### Defect formation energy and density of states near the Fermi level of point defects in crystals that contain silicon

The table lists the defect formation energy and density of states near the Fermi level of 7 point defects in crystals that contain silicon, as calculated with PBEsol in GPAW 26.7.0.

\begin{tabular}{lrrrr}
\hline
crystal & crystal structure & defect & defect formation energy (eV) & DOS within 0.4 eV of the Fermi level (states/eV per atom) \\
\hline
SiGe2C & Pmn2\_1 & H interstitial, cell of 33 atoms & 0.3 & 0.249 \\
CoNi3Si8 & Pm-3m & Si-on-Ni antisite, cell of 24 atoms & 3.3 & 0.268 \\
WMoSi4 & Cmmm & Si vacancy (next to 3 Mo, 5 Si and 2 W), cell of 35 atoms & 3.1 & 0.307 \\
CoNiSi4 & R-3m & Ni-on-Si antisite (4-fold site), cell of 24 atoms & 1.0 & 0.370 \\
HfTiSi2 & Pmn2\_1 & Ti vacancy, cell of 31 atoms & 3.3 & 0.412 \\
NiCuSi & half-Heusler & Cu vacancy, cell of 23 atoms & -0.8 & 0.455 \\
BaSi2 & P6/mmm & Ba vacancy, cell of 35 atoms & 3.0 & 0.551 \\
\hline
\end{tabular}

The density of states near the Fermi level ranges from 0.249 states/eV per atom for the H interstitial in SiGe2C to 0.551 states/eV per atom for the Ba vacancy in BaSi2. The defect formation energy and the density of states near the Fermi level do not appear to be related in any clear way here.